# Crystals of space group P-4m2 that contain platinum, Poisson's ratio, maximum zone-centre phonon frequency without LO shift, lattice parameter c and Young's modulus from calculation

Table contents: Poisson's ratio, maximum zone-centre phonon frequency without LO shift, lattice parameter c and Young's modulus of 7 crystals of space group P-4m2 that contain platinum, from PBEsol calculations performed with the unnamed code.

```
crystal	Poisson's ratio	max. phonon at Γ, no LO shift (cm⁻¹)	c (Å)	Young's modulus (GPa)
Ti2Pt2SiGe	0.3246	338.95	5.884	182.5
TiPt2Mo5	0.3364	337.23	4.962	262.1
TaPt2Mo5	0.3404	292.21	5.022	265.2
Ti2Al2NiCu2Pt	0.3564	329.66	6.087	148.2
Ti2Al2Cu2PdPt	0.3769	318.62	6.118	125.8
Ti2Al2Cu2PtRh	0.3798	333.14	6.070	129.4
Ti2Al2Cu2PtIr	0.3835	340.57	6.059	131.0
```

The highest Young's modulus is found for TaPt2Mo5, the lowest Young's modulus for Ti2Al2Cu2PdPt. In most cases the lattice parameter c is smaller where the Young's modulus is higher. Compared with TiPt2Mo5, TaPt2Mo5 has a higher Young's modulus (265.2 GPa against 262.1 GPa), while its lattice parameter c is larger (5.022 Å against 4.962 Å).